Calculations with PBE in GPAW give the ionisation energy, electron affinity and minimum direct gap of 7 films with (11-20) faces, collected in the table below. Before these calculations, the crystal structures had been relaxed with PBEsol.

```
crystal,crystal structure,film,ionisation energy (eV),electron affinity (eV),minimum direct gap (eV)
TiSiC2(11-20),P3m1,4.9 Å,4.219,3.811,0.528
ScInN2(11-20),P3m1,3.5 Å,4.499,2.905,1.708
CdGeAsP(11-20),R3m,10.2 Å,4.760,4.613,0.262
CaHfO2F2(11-20),R3m,7.4 Å,5.618,1.457,4.164
ZnHgSeS(11-20),P3m1,8.0 Å,5.628,4.263,1.365
MgZnO2(11-20),P3m1,4.9 Å,5.690,3.407,2.282
MgZnS2(11-20),R3m,5.8 Å,6.059,3.220,2.838
```

CaHfO2F2(11-20) tops the list for minimum direct gap with 4.164 eV, while CdGeAsP(11-20) comes last with 0.262 eV. Where the minimum direct gap is larger, the electron affinity is mostly smaller. The tendency has exceptions, among them ZnHgSeS(11-20) and TiSiC2(11-20). Although the minimum direct gap of ZnHgSeS(11-20) is larger, at 1.365 eV against 0.528 eV, its electron affinity is larger: 4.263 eV against 3.811 eV.